# The Young's modulus, effective hole mass and volume per atom of crystals of space group Cmm2

Here we compare 9 crystals of space group Cmm2 by their Young's modulus, effective hole mass and volume per atom. The values are not measured but calculated, with PBE in the unnamed code.

| crystal | Young's modulus (GPa) | hole mass (mₑ) | volume per atom (Å³) |
|---|---|---|---|
| BaZrAg2Te4 | 23 | 0.57 | 35.58 |
| SrZrAg2Se4 | 30 | 0.55 | 25.91 |
| NbAu3Se2S2 | 46 | 0.48 | 27.55 |
| Zn3CdTe2Se2 | 54 | 0.17 | 27.99 |
| ZrTi2Pb3O9 | 82 | 0.59 | 14.31 |
| Y2Al3In3N8 | 123 | 1.52 | 14.29 |
| Y2Sc3In3N8 | 260 | 0.49 | 12.94 |
| SiGeSn2O8 | 278 | 1.57 | 10.64 |
| HfSiGeSnO8 | 289 | 1.64 | 10.77 |

No crystal in the table exceeds BaZrAg2Te4 in volume per atom, which reaches 35.58 Å³ there, and none falls below SiGeSn2O8, at 10.64 Å³. On the whole, the volume per atom is smaller where the Young's modulus is higher, though the tendency is not without exceptions. An exception is Zn3CdTe2Se2: its Young's modulus is higher than that of SrZrAg2Se4 (54 GPa against 30 GPa), yet its volume per atom is larger (27.99 Å³ against 25.91 Å³). The mean volume per atom is 11.91 Å³ for the 3 crystals that contain oxygen and 24.04 Å³ for the rest of the table. With PBE, volumes usually come out slightly too large, and densities correspondingly slightly too low.